Listed below are the minimum optical phonon frequency, shear modulus and transverse speed of sound of 10 crystals that contain aluminium, as calculated with GFN1-xTB in tblite 0.8.0.

| crystal | min. optical phonon at Γ (cm⁻¹) | shear modulus (GPa) | transverse speed of sound (km/s) |
|---|---|---|---|
| Al2Ga2SbAs3 (Pm) | 31.3 | 25 | 2.326 |
| Al2InAsP4 (P3m1) | 56.2 | 19 | 2.350 |
| Al6GaAs6P (Cm) | 51.9 | 30 | 2.775 |
| Al2Ga3As2P3 (R3m) | 43.1 | 34 | 3.022 |
| Al2Ga2SbP3 (Pm) | 48.2 | 34 | 3.033 |
| Al4Ga3As3P4 (R3m) | 35.4 | 35 | 3.111 |
| Al2InP3 (I-4m2) | 70.6 | 31 | 3.159 |
| Al5As2P3 (Cm) | 66.9 | 35 | 3.439 |
| Al6AsP5 (C222) | 93.6 | 36 | 3.800 |
| AlB3P2N2 (Cm) | 193.3 | 94 | 5.645 |

The minimum optical phonon frequency is highest for AlB3P2N2 (193.3 cm⁻¹) and lowest for Al2Ga2SbAs3 (31.3 cm⁻¹). In most cases, the minimum optical phonon frequency is higher where the transverse speed of sound is higher. The tendency does not hold for Al4Ga3As3P4 and Al2InAsP4. With a transverse speed of sound of 3.111 km/s, Al4Ga3As3P4 exceeds Al2InAsP4 (2.350 km/s), but its minimum optical phonon frequency, 35.4 cm⁻¹, is lower than that of Al2InAsP4, 56.2 cm⁻¹. Averaged over the 5 crystals that contain gallium, the minimum optical phonon frequency is 42.0 cm⁻¹. For the other crystals, the average is 96.1 cm⁻¹.